## Formation energies for a set of crystals that contain iridium

The formation energies of 11 crystals that contain iridium are listed below. They were computed with VASP, using PBEsol. The mean atomic mass depends only on the formula, not on the calculations.

```
crystal       structure  formation energy (eV/atom)  mean atomic mass (u)
Sr4IrSbO8          C2/m                       −2.22                 56.60
TaIr3          P6_3/mmc                       −0.68                189.40
Nb2Al3Ir       P6_3/mmc                       −0.62                 76.50
Pd4Ir4Si5Ge3         Pm                       −0.62                 97.05
NiIr3Si8           Pmmm                       −0.55                 71.67
ZrV2IrSi4            Pm                       −0.51                 62.21
Ir3Se8              R-3                       −0.33                109.86
Al6CuIr           P-6m2                       −0.30                 52.21
Al5Ir              R-3c                       −0.26                 54.52
Fe3Ir6Si2Ge       P-3m1                       −0.18                120.80
IrW7               Pm-3                        0.02                184.89
```

No clear link between the mean atomic mass and the formation energy can be seen here. The formation energy ranges from −2.22 eV/atom for Sr4IrSbO8 to 0.02 eV/atom for IrW7.